**Calculated maximum atomic spin moment and maximum gap near the Fermi level for point defects in crystals that contain bromine**

This entry lists 7 point defects in crystals that contain bromine together with their maximum atomic spin moment and maximum gap near the Fermi level, which I obtained from HSE06 calculations in VASP 6.6.1. I used structures relaxed with PBEsol as input for these calculations.

\begin{tabular}{lrrrr}
\hline
crystal & crystal structure & defect & max. spin moment of an atom (μB) & max. gap near the Fermi level (eV) \\
\hline
Li4H8Br3ClO4 & Pm & 25\% Ni & 0.9 & 1.59 \\
AuBr & – & 12.5\% Te, sheet & 0.4 & 1.88 \\
NaAgBr2 & R-3m & S-doped, cell of 28 atoms & 0.3 & 2.47 \\
MgIBr & – & Te-doped, sheet, cell of 36 atoms & 0.4 & 3.19 \\
Cs6BrCl5 & Cmmm & 10\% Se & 0.5 & 3.47 \\
Na5BrCl4 & R-3m & Cl vacancy (site 1 of 2), cell of 29 atoms & 0.0 & 3.49 \\
LiBrO4 & – & Se-doped, sheet, cell of 24 atoms & 0.2 & 4.16 \\
\hline
\end{tabular}

There is a tendency for the maximum gap near the Fermi level to be smaller in crystals whose maximum atomic spin moment is larger, but it does not hold for every pair. Cs6BrCl5 with 10% Se does not fit this: its maximum atomic spin moment is larger than that of S-doped NaAgBr2 (0.5 μB against 0.3 μB), yet its maximum gap near the Fermi level is larger (3.47 eV against 2.47 eV).